The values in the table were not taken from experiment but calculated with PBE in VASP 6.6.1: they gave the volume per atom and minimum direct gap of 13 crystals of space group P-1 that contain oxygen.

\begin{tabular}{lrr}
\hline
crystal & volume per atom (Å³) & minimum direct gap (eV) \\
\hline
CaAs2H4O8 & 11.59 & 3.8 \\
LiZnP2HO7 & 10.70 & 4.6 \\
SrAs2H4O8 & 12.38 & 3.8 \\
Bi3SbO7 & 15.46 & 2.3 \\
Mg2Al2O5 & 11.17 & 3.3 \\
MnAlO3 & 9.65 & 1.3 \\
K4SnO4 & 21.03 & 2.4 \\
Y5Al3O12 & 11.49 & 5.2 \\
ZrTi2SiO8 & 10.56 & 1.5 \\
V4AgBiO12 & 15.67 & 1.5 \\
Bi3AsO7 & 14.76 & 2.2 \\
ZrSiGe2O8 & 10.11 & 2.1 \\
Ag2CO3 & 14.72 & 1.3 \\
\hline
\end{tabular}

For LiZnP2HO7 and ZrTi2SiO8, the volume per atom hardly differed (10.70 Å³ against 10.56 Å³), yet the minimum direct gap was 4.6 eV for the first and 1.5 eV for the second. In this table, the volume per atom and the minimum direct gap showed no clear relation to each other. Taking only the 3 crystals that contain hydrogen, we obtained a mean minimum direct gap of 4.1 eV, compared with 2.3 eV for all others. As is usual for PBE, the volumes were probably slightly too large and the densities slightly too low.